The following table collects the calculated volume per atom, bulk modulus and maximum zone-centre phonon frequency without LO shift of 14 crystals that contain indium. The calculations were carried out in VASP 6.6.1 at the PBEsol level.

```
crystal     structure  volume per atom (Å³)  bulk modulus (GPa)  max. phonon at Γ, no LO shift (cm⁻¹)
InB3Sb4         P-43m                 21.70                  79                                524.67
InAuPd2          P3m1                 16.83                 142                                210.90
In2CuAsTe2      I-4m2                 29.19                  52                                207.32
PaInRu2       Heusler                 18.00                 191                                162.93
ScIn2Cu3O6      P-3m1                 13.32                 139                                729.07
VInC2          P6_3mc                 13.64                 150                                877.69
InCuSeS          Pmm2                 22.40                  70                                280.58
AlIn6Sb4P3        R3m                 29.78                  51                                315.97
MnInBr3           R3m                 28.91                  28                                164.38
LiIn            Fd-3m                 19.46                  39                                284.87
Ga3InSbAs3       Amm2                 25.48                  59                                245.19
In2BSb2P        I-4m2                 25.48                  64                                488.15
GaInB2N4         P2/m                 11.19                 157                               1724.81
GaIn2As3        I-4m2                 26.34                  59                                238.38
```

Crystals with a higher bulk modulus tend to have a smaller volume per atom. A counterexample is provided by Ga3InSbAs3 and LiIn. The bulk modulus is 59 GPa for Ga3InSbAs3 and 39 GPa for LiIn, so that of Ga3InSbAs3 is higher. The volume per atom is 25.48 Å³ for Ga3InSbAs3 and 19.46 Å³ for LiIn, so that of Ga3InSbAs3 is larger. The bulk modulus ranges from 28 GPa for MnInBr3 to 191 GPa for PaInRu2.

Calculations of this kind do not establish whether all of these crystals can be made. Some of them exist only on paper.